The table below gives the transverse speed of sound, longitudinal speed of sound, minimum optical phonon frequency and elastic constant C13 of 7 crystals that contain oxygen, all calculated with SevenNet-0 in SevenNet 0.13.0.

| crystal | structure | transverse speed of sound (km/s) | longitudinal speed of sound (km/s) | min. optical phonon at Γ (cm⁻¹) | C13 (GPa) |
|---|---|---|---|---|---|
| CaZrAl2O6 | P4/mmm | 4.9 | 8.70 | -231.65 | 121.26 |
| Nb3RuO8 | R-3 | 3.2 | 6.93 | -92.75 | 158.72 |
| La3Al2FeO9 | P4/mmm | 3.9 | 6.96 | 49.43 | 120.65 |
| AlInO3 | R32 | 3.6 | 6.95 | 140.17 | 111.58 |
| Y3GaO6 | R3 | 3.3 | 6.40 | 141.42 | 93.76 |
| LiNiO2 | P4/mmm | 3.6 | 6.89 | 154.83 | 86.73 |
| YInO3 | R32 | 3.1 | 6.06 | 127.42 | 100.68 |

On the whole, the minimum optical phonon frequency is lower where the elastic constant C13 is higher. Compare Nb3RuO8 with CaZrAl2O6: elastic constant C13 158.72 GPa against 121.26 GPa, minimum optical phonon frequency -92.75 cm⁻¹ against -231.65 cm⁻¹. The elastic constant C13 of Nb3RuO8 is higher, and still its minimum optical phonon frequency is higher. The elastic constant C13 ranges from 86.73 GPa for LiNiO2 to 158.72 GPa for Nb3RuO8. With elastic constants C13 of 121.26 GPa and 120.65 GPa, CaZrAl2O6 and La3Al2FeO9 are close in elastic constant C13, yet their minimum optical phonon frequencies of -231.65 cm⁻¹ and 49.43 cm⁻¹ are not.

If you see a negative number among the phonon frequencies, that is an imaginary frequency, so the structure would not be stable in this form.